**A comparison of distance to the site's neighbours, gap between filled and empty levels, maximum atomic spin moment and change in volume per atom in lead-doped crystals**

Listed below are the distance to the site's neighbours, gap between filled and empty levels, maximum atomic spin moment and change in volume per atom of 13 lead-doped crystals, as obtained from calculations at the PBEsol level with VASP.

```json
[
  {"crystal": "K3BiO3", "crystal structure": "P2_13", "defect": "Pb-doped, cell of 28 atoms", "mean distance to neighbours (Å)": 2.11, "gap between filled and empty levels (eV)": 0.40, "max. spin moment of an atom (μB)": 0.19, "change in volume (%)": 0.05},
  {"crystal": "Tl2SiF6", "crystal structure": "Fm-3m", "defect": "Pb-doped, cell of 36 atoms", "mean distance to neighbours (Å)": 2.99, "gap between filled and empty levels (eV)": 0.28, "max. spin moment of an atom (μB)": 0.31, "change in volume (%)": 2.94},
  {"crystal": "Na2Zn2S3", "crystal structure": "P2_1/c", "defect": "Pb-doped, cell of 28 atoms", "mean distance to neighbours (Å)": 2.94, "gap between filled and empty levels (eV)": 0.26, "max. spin moment of an atom (μB)": 0.26, "change in volume (%)": 0.63},
  {"crystal": "LaBiO3", "crystal structure": "R3c", "defect": "Pb-doped, cell of 30 atoms", "mean distance to neighbours (Å)": 2.39, "gap between filled and empty levels (eV)": 0.18, "max. spin moment of an atom (μB)": 0.21, "change in volume (%)": -0.29},
  {"crystal": "ScGaBi2O6", "crystal structure": "R3", "defect": "Pb-doped, cell of 40 atoms", "mean distance to neighbours (Å)": 2.42, "gap between filled and empty levels (eV)": 0.17, "max. spin moment of an atom (μB)": 0.20, "change in volume (%)": -0.26},
  {"crystal": "NbCu3S4", "crystal structure": "P-43m", "defect": "Pb-doped, cell of 32 atoms", "mean distance to neighbours (Å)": 2.93, "gap between filled and empty levels (eV)": 0.09, "max. spin moment of an atom (μB)": 0.22, "change in volume (%)": 3.24},
  {"crystal": "GaBN2", "crystal structure": "P3m1", "defect": "Pb-doped, cell of 48 atoms", "mean distance to neighbours (Å)": 2.15, "gap between filled and empty levels (eV)": 0.08, "max. spin moment of an atom (μB)": 0.27, "change in volume (%)": 2.58},
  {"crystal": "NiO", "crystal structure": "R-3m", "defect": "Pb-doped, cell of 28 atoms", "mean distance to neighbours (Å)": 2.39, "gap between filled and empty levels (eV)": 0.07, "max. spin moment of an atom (μB)": 1.29, "change in volume (%)": 5.96},
  {"crystal": "YAl5N6", "crystal structure": "P3m1", "defect": "Pb-doped, cell of 36 atoms", "mean distance to neighbours (Å)": 2.31, "gap between filled and empty levels (eV)": 0.04, "max. spin moment of an atom (μB)": 0.17, "change in volume (%)": 3.29},
  {"crystal": "Cr2CdSe4", "crystal structure": "spinel", "defect": "Pb-doped, cell of 28 atoms", "mean distance to neighbours (Å)": 2.85, "gap between filled and empty levels (eV)": 0.03, "max. spin moment of an atom (μB)": 2.97, "change in volume (%)": 3.30},
  {"crystal": "Al2O3", "crystal structure": "C2/m", "defect": "Pb-doped, cell of 30 atoms", "mean distance to neighbours (Å)": 2.28, "gap between filled and empty levels (eV)": 0.00, "max. spin moment of an atom (μB)": 0.27, "change in volume (%)": 6.04},
  {"crystal": "LiAlO2", "crystal structure": "P3m1", "defect": "Pb-doped, cell of 36 atoms", "mean distance to neighbours (Å)": 2.49, "gap between filled and empty levels (eV)": 0.00, "max. spin moment of an atom (μB)": 0.17, "change in volume (%)": 7.10},
  {"crystal": "ScAl4InN6", "crystal structure": "Cm", "defect": "Pb-doped, cell of 36 atoms", "mean distance to neighbours (Å)": 2.25, "gap between filled and empty levels (eV)": 0.00, "max. spin moment of an atom (μB)": 0.14, "change in volume (%)": 3.85}
]
```

Crystals with a larger gap between filled and empty levels tend to have a smaller change in volume per atom, although the trend is not without exceptions. One departure from the trend concerns Pb-doped Tl2SiF6 and Pb-doped ScGaBi2O6. With 0.28 eV against 0.17 eV, Pb-doped Tl2SiF6 has the larger gap between filled and empty levels, but its change in volume per atom (2.94 %) is larger than that of Pb-doped ScGaBi2O6 (−0.26 %). Taking separately the 3 crystals that contain bismuth, one finds a mean gap between filled and empty levels of 0.25 eV for them and of 0.09 eV for the rest.